For 14 crystals of two elements, the following table gives the density and mean nearest-neighbour distance as calculated with AM05 in VASP.

| crystal | density (g/cm³) | mean nearest-neighbour distance (Å) |
|---|---|---|
| MgTe (wurtzite) | 3.729 | 2.7992 |
| AgPd (Pmmn) | 11.485 | 2.7525 |
| YGa2 (P6/mmm) | 6.263 | 2.6479 |
| Al3Ni (Cmmm) | 4.181 | 2.6196 |
| Cu7Rh (Fm-3m) | 9.726 | 2.5475 |
| Ru2Si (P6_3/mmc) | 9.865 | 2.4640 |
| TiP (rock salt) | 4.390 | 2.4613 |
| AgF (rock salt) | 7.101 | 2.4570 |
| Si5Ge3 (Cmm2) | 3.519 | 2.3801 |
| LuN2 (fluorite) | 9.021 | 2.2980 |
| MnS2 (Pnnm) | 4.917 | 2.2046 |
| HfO2 (P2_1/c) | 10.311 | 2.0643 |
| TiO2 (P4_2/mnm) | 4.250 | 1.9455 |
| AlB2 (P6/mmm) | 3.189 | 1.9454 |

In this table, the density does not follow the mean nearest-neighbour distance in any clear way. The density ranges from 3.189 g/cm³ for AlB2 to 11.485 g/cm³ for AgPd. A close match in mean nearest-neighbour distance, 2.4640 Å for Ru2Si and 2.4613 Å for TiP, comes here with a clear gap in density, 9.865 g/cm³ against 4.390 g/cm³.